For this table we calculated the density and mean nearest-neighbour distance of 12 crystals of space group Pmc2_1, using PET-OMat-S as implemented in UPET. No calculation was needed for the mean atomic mass, because it is set by the formula of each crystal.

<table>
<tr><th>crystal</th><th>density (g/cm³)</th><th>mean atomic mass (u)</th><th>mean nearest-neighbour distance (Å)</th></tr>
<tr><td>CoNiSi2</td><td>6.055</td><td>43.4</td><td>2.279</td></tr>
<tr><td>VMoGe4</td><td>7.660</td><td>72.9</td><td>2.594</td></tr>
<tr><td>MgCoO2</td><td>3.900</td><td>28.8</td><td>1.991</td></tr>
<tr><td>FePtB2</td><td>11.971</td><td>68.1</td><td>1.989</td></tr>
<tr><td>TiPtGe2</td><td>9.438</td><td>97.1</td><td>2.570</td></tr>
<tr><td>Pt2MoSi3</td><td>10.531</td><td>95.1</td><td>2.447</td></tr>
<tr><td>HfVO4</td><td>4.362</td><td>48.9</td><td>1.872</td></tr>
<tr><td>HfTiSi2</td><td>7.266</td><td>70.6</td><td>2.535</td></tr>
<tr><td>TiWO5</td><td>4.402</td><td>44.5</td><td>1.812</td></tr>
<tr><td>GaInAs2</td><td>5.213</td><td>83.6</td><td>2.539</td></tr>
<tr><td>CoIrSi2</td><td>9.847</td><td>76.8</td><td>2.323</td></tr>
<tr><td>Ti2SeS</td><td>5.215</td><td>51.7</td><td>2.468</td></tr>
</table>

There is a general trend in the table for the mean atomic mass to be higher where the mean nearest-neighbour distance is larger. An example that goes the other way: the mean nearest-neighbour distance of VMoGe4 (2.594 Å) is larger than that of Pt2MoSi3 (2.447 Å), and still VMoGe4 has a lower mean atomic mass, 72.9 u compared with 95.1 u.